The table below lists the density of states near the Fermi level, outward shift of the neighbours, maximum shift of a host atom and defect formation energy of 9 point defects in crystals that contain strontium. All values were calculated with PBEsol in Quantum ESPRESSO.

| crystal | crystal structure | defect | DOS within 0.4 eV of the Fermi level (states/eV per atom) | mean outward shift of neighbours (Å) | max. shift of a host atom (Å) | defect formation energy (eV) |
|---|---|---|---|---|---|---|
| Ba3Sr | Fm-3m | Sr-on-Ba antisite (next to 8 Ba), cell of 32 atoms | 1.43 | −0.014 | 0.014 | −0.059 |
| BaSr4 | R-3m | Sr vacancy (next to 3 Ba and 9 Sr), cell of 34 atoms | 1.44 | −0.024 | 0.052 | 1.087 |
| SrCu2Ge2 | I4/mmm | Ge vacancy, cell of 24 atoms | 0.37 | 0.314 | 0.397 | 2.048 |
| SrSi2 | R-3m | Si vacancy, cell of 35 atoms | 0.32 | 0.150 | 0.170 | 2.576 |
| SrCa6Pb | P4/mmm | Pb vacancy, cell of 31 atoms | 0.98 | 0.102 | 0.335 | 2.598 |
| SrCaRu2O6 | Amm2 | O vacancy (site 2 of 4), cell of 29 atoms | 0.66 | 0.087 | 0.092 | 4.182 |
| BaSrZrNbO6 | F-43m | Zr-on-Sr antisite, cell of 40 atoms | 0.34 | −0.060 | 0.060 | 5.649 |
| Sr2TiNbO6 | P4/mmm | O vacancy (next to 1 Nb and 1 Ti), cell of 29 atoms | 0.31 | −0.036 | 0.173 | 6.323 |
| BaSrNb2O6 | P4/mmm | O vacancy (site 3 of 3), cell of 29 atoms | 0.27 | 0.006 | 0.053 | 6.341 |

The highest density of states near the Fermi level is found for the Sr vacancy in BaSr4 and the lowest for the O vacancy in BaSrNb2O6, with values of 1.44 states/eV per atom and 0.27 states/eV per atom. Crystals with a higher defect formation energy mostly have a lower density of states near the Fermi level, although this is a tendency and not a strict rule. An exception is the Pb vacancy in SrCa6Pb: its defect formation energy is higher than that of the Ge vacancy in SrCu2Ge2 (2.598 eV against 2.048 eV), yet its density of states near the Fermi level is higher (0.98 states/eV per atom against 0.37 states/eV per atom). With 2.576 eV and 2.598 eV, the Si vacancy in SrSi2 and the Pb vacancy in SrCa6Pb are very close in defect formation energy. Their density of states near the Fermi level, however, is 0.32 states/eV per atom for the Si vacancy in SrSi2 and 0.98 states/eV per atom for the Pb vacancy in SrCa6Pb. The defects are neutral, and their energies are given for atoms exchanged with the pure elements.